## Computed bulk modulus and mean nearest-neighbour distance of crystals that contain niobium

The table below gives the bulk modulus and mean nearest-neighbour distance of 12 crystals that contain niobium, all calculated with MACE-MPA-0 in MACE 0.3.16.

| crystal | structure | bulk modulus (GPa) | mean nearest-neighbour distance (Å) |
|---|---|---|---|
| NbWGe4 | P4/mmm | 158.71 | 2.74 |
| TaNb7P8 | Fmm2 | 197.22 | 2.51 |
| TaNb2AlCo8 | Cm | 225.64 | 2.48 |
| Nb3Cr3Si2 | R32 | 209.10 | 2.48 |
| HfNb3S8 | Cmmm | 89.75 | 2.45 |
| ZrNbSiN | R3m | 123.29 | 2.35 |
| ZrNbN2 | P4/mmm | 291.71 | 2.26 |
| NbSi4Ge4C | R3m | 73.18 | 2.26 |
| Ta2Nb5C7 | C2/m | 346.87 | 2.23 |
| HfTi3Nb2N6 | P3m1 | 276.76 | 2.17 |
| ZrHfNb2O8 | C2/m | 202.59 | 2.08 |
| TaNbV2O8 | C2/m | 177.56 | 2.00 |

The bulk modulus is highest for Ta2Nb5C7 (346.87 GPa) and lowest for NbSi4Ge4C (73.18 GPa). Sorting by bulk modulus does not sort the mean nearest-neighbour distance in any recognizable way. Of the crystals, 3 contain silicon. Their mean bulk modulus is 135.19 GPa, that of the others 218.53 GPa.